In the following table, 11 crystals that contain nickel are compared by their Fermi velocity, basal-plane product of resistivity and mean free path, c-axis Drude plasma energy and elastic constant C44, as calculated with r2SCAN in the unnamed code.

| crystal | structure | mean Fermi velocity (×10⁵ m/s) | basal-plane product of resistivity and mean free path (×10⁻¹⁶ Ω m²) | c-axis Drude plasma energy (eV) | C44 (GPa) |
|---|---|---|---|---|---|
| NiIr3 | P4/mmm | 4.55 | 4.67 | 7.258 | 239 |
| NiAgRu2 | P4/mmm | 3.38 | 4.98 | 4.818 | 119 |
| NiCuRu | P3m1 | 3.27 | 5.38 | 5.366 | 84 |
| NiCu2Pt | I4/mmm | 3.59 | 6.57 | 5.427 | 87 |
| AlNiRh | P3m1 | 4.84 | 7.20 | 3.652 | 70 |
| NiPdSn2 | P-3m1 | 7.75 | 7.57 | 4.802 | 73 |
| GaNiCu | P3m1 | 5.03 | 8.57 | 6.672 | 48 |
| NiCu2Ag | P4/mmm | 5.02 | 9.57 | 6.212 | 84 |
| NiAgSn2 | P-3m1 | 8.20 | 9.63 | 4.783 | 48 |
| CoNiSn2 | P4/mmm | 4.04 | 10.14 | 4.374 | 14 |
| NiCu2Ag | I4/mmm | 6.12 | 10.32 | 6.401 | 78 |

Among these crystals, NiIr3 shows the highest elastic constant C44 (239 GPa), while CoNiSn2 shows the lowest (14 GPa). Crystals with a larger basal-plane product of resistivity and mean free path generally have a lower elastic constant C44. Against this tendency, the elastic constant C44 of NiCu2Ag (I4/mmm) is higher than that of GaNiCu, 78 GPa as opposed to 48 GPa, even though NiCu2Ag (I4/mmm) has the larger basal-plane product of resistivity and mean free path of the two (10.32 ×10⁻¹⁶ Ω m² as opposed to 8.57 ×10⁻¹⁶ Ω m²). Taken as a group, the 3 crystals that contain tin average 45 GPa in elastic constant C44. The others average 101 GPa.